### Point defects in crystals that contain germanium: defect formation energy and outward shift of the neighbours

The table lists defect formation energy and outward shift of the neighbours for 17 point defects in crystals that contain germanium. All values were calculated at the r2SCAN level with VASP 6.6.1.

| crystal | crystal structure | defect | defect formation energy (eV) | mean outward shift of neighbours (Å) |
|---|---|---|---|---|
| Si3Ge5 | P3m1 | Ge vacancy (site 5 of 5), cell of 31 atoms | 3.44 | -0.08 |
| Si3GeO8 | C2 | Si vacancy (site 2 of 2), cell of 23 atoms | 16.63 | -0.22 |
| Zr3GeO8 | I-42m | Ge-on-Zr antisite (8-fold site), cell of 24 atoms | 8.93 | -0.06 |
| Mg2SiGeN4 | I-4 | Mg vacancy (site 2 of 2), cell of 39 atoms | 6.77 | 0.14 |
| W3MoSi7Ge | Pmm2 | Si vacancy (site 4 of 5), cell of 23 atoms | 2.75 | -0.03 |
| Si2Ge3SnN8 | Pm | N vacancy (site 4 of 8), cell of 27 atoms | 4.30 | 0.15 |
| Si2GeSn | P3m1 | Sn-on-Si antisite (next to 3 Ge and 1 Si), cell of 32 atoms | 0.10 | 0.14 |
| Ge3SnSe3S | R3m | Sn vacancy, cell of 31 atoms | 0.51 | 0.00 |
| Si5GeSn2 | P-42m | Si vacancy (next to 1 Ge, 1 Si and 2 Sn), cell of 31 atoms | 2.26 | -0.17 |
| SiGe | Imm2 | Ge vacancy (next to 3 Ge and 1 Si), cell of 31 atoms | 3.03 | -0.14 |
| Ru4Si3Ge | R3 | Si vacancy, cell of 31 atoms | 2.96 | -0.04 |
| SiGe2C | P-4m2 | Ge-on-Si antisite, cell of 32 atoms | 0.13 | 0.03 |
| GeSb2Te4 | R-3m | Ge-on-Sb antisite, cell of 28 atoms | 0.00 | -0.11 |
| Si5Ge2C3 | R3m | Ge-on-Si antisite (site 1 of 5), cell of 30 atoms | 0.58 | 0.08 |
| Ge | P6_3/mmc | Ge vacancy (site 2 of 2), cell of 31 atoms | 2.54 | -0.15 |
| Mg2TiGeO6 | R3 | Ge-on-Mg antisite (site 2 of 2), cell of 40 atoms | 5.57 | 0.09 |
| LiPd2Ge | Heusler | Ge vacancy, cell of 31 atoms | 2.05 | 0.03 |

The defect formation energy ranges from 0.00 eV for the Ge-on-Sb antisite in GeSb2Te4 to 16.63 eV for the Si vacancy in Si3GeO8. Knowing the outward shift of the neighbours tells little about the defect formation energy here. Defect energies are given for atoms exchanged with the pure elements. The defects themselves are neutral.